The table lists 15 arsenic vacancies. For each one it gives the maximum shift of a host atom, defect formation energy and outward shift of the neighbours. All values were calculated with PBE in the unnamed code.

| crystal | crystal structure | defect | max. shift of a host atom (Å) | defect formation energy (eV) | mean outward shift of neighbours (Å) |
|---|---|---|---|---|---|
| Ga3SbAs2 | P3m1 | As vacancy (site 2 of 2), cell of 23 atoms | 1.14 | 2.470 | -0.32 |
| Al5GaAs6 | Pmm2 | As vacancy (site 2 of 4), cell of 23 atoms | 0.44 | 3.662 | -0.22 |
| Ga3As2P | P3m1 | As vacancy (site 2 of 2), +0.5% biaxial strain in the (0001) plane, cell of 23 atoms | 0.44 | 2.885 | -0.11 |
| GaIn2SbAs2 | P-3m1 | As vacancy, −0.8% biaxial strain in the (0001) plane, cell of 23 atoms | 1.27 | 0.184 | -0.09 |
| AlIn2As3 | P3m1 | As vacancy (site 1 of 6), cell of 47 atoms | 0.87 | 3.174 | -0.08 |
| In3Sb2As | C222_1 | As vacancy, cell of 23 atoms | 0.69 | 2.145 | -0.03 |
| Mg3SbAs | Pmm2 | As vacancy, cell of 29 atoms | 0.21 | 3.148 | -0.02 |
| Nb2AsP | Imm2 | As vacancy, cell of 35 atoms | 0.05 | 3.723 | -0.01 |
| InAs | Imm2 | As vacancy, +2.25% biaxial strain in the (110) plane, cell of 31 atoms | 0.55 | 2.377 | 0.04 |
| Pd3Pb2As | R-3m | As vacancy, cell of 23 atoms | 0.15 | 1.679 | 0.04 |
| Mg6BiSbAs2 | Fmm2 | As vacancy, cell of 29 atoms | 0.55 | 3.116 | 0.08 |
| LaAs | rock salt | As vacancy, cell of 31 atoms | 0.09 | 0.025 | 0.09 |
| CoAs | Pnma | As vacancy, cell of 31 atoms | 0.15 | 1.665 | 0.10 |
| BaSrPd4As4 | C2/m | As vacancy (site 1 of 2), cell of 29 atoms | 0.59 | 1.346 | 0.42 |
| ScBAs2 | Cm | As vacancy (site 3 of 6), cell of 35 atoms | 1.54 | 3.417 | 0.64 |

At the top for maximum shift of a host atom stands the As vacancy in ScBAs2, with 1.54 Å. At the bottom stands the As vacancy in Nb2AsP, with 0.05 Å. There is no obvious pattern between the maximum shift of a host atom and the outward shift of the neighbours in these data. Each defect is neutral. Its energy is given for atoms exchanged with the pure elements.